Calculated mean nearest-neighbour distance and density in crystals that contain beryllium

Calculations with PET-OMat-S+D3(BJ) in UPET 0.3.1 gave mean nearest-neighbour distance and density for 19 crystals that contain beryllium. The table collects the results. The column of mean atomic mass needs no calculation. The formula fixes it.

```
crystal	structure	mean nearest-neighbour distance (Å)	density (g/cm³)	mean atomic mass (u)
BeBrCl	Ima2	2.080	2.8	41
BeTe	R-3m	2.440	5.1	68
Mg3BeTe4	P-43m	2.581	4.1	74
BeSe	NiAs type	2.425	5.1	44
ZnBeTeS	R3m	2.321	4.7	59
Zn2BeSe2S	Imm2	2.294	4.7	55
BeS	zinc blende	2.086	2.4	21
Be3CdS4	P3m1	2.125	3.4	33
Zn2BeS3	R3m	2.205	3.7	39
BeBr2	Ibam	2.189	3.5	56
BeBrCl	Pbam	2.081	2.8	41
Be3CdSe4	P-43m	2.301	4.9	57
BeSe	zinc blende	2.213	4.4	44
Zn4Be2Cd3Hg3S12	Cm	2.316	5.2	67
Zn2BeHgTe2Se2	Pmm2	2.428	6.2	94
BeCd5SeS5	Cm	2.401	4.8	68
BeGa2O4	P2_1/m	1.742	4.4	30
Zn2BeHgTe4	P-4m2	2.594	6.3	106
Be2CdHgS4	P3m1	2.229	4.9	57
```

At 6.3 g/cm³, Zn2BeHgTe4 has the highest density in the table. At the other end stands BeS, with 2.4 g/cm³. In most pairs of crystals, the one with the higher density also has the larger mean nearest-neighbour distance.

One exception is Be3CdSe4. Its density of 4.9 g/cm³ exceeds the 4.1 g/cm³ of Mg3BeTe4. Its mean nearest-neighbour distance, 2.301 Å, is nevertheless smaller than the 2.581 Å of Mg3BeTe4. BeGa2O4 and Be3CdS4 form another exception. BeGa2O4 has the higher density of the two, at 4.4 g/cm³ against 3.4 g/cm³. Its mean nearest-neighbour distance, however, is smaller than that of Be3CdS4, at 1.742 Å against 2.125 Å. Averaged over the 3 crystals that contain bromine, the density is 3.0 g/cm³. Averaged over the others, it is 4.6 g/cm³.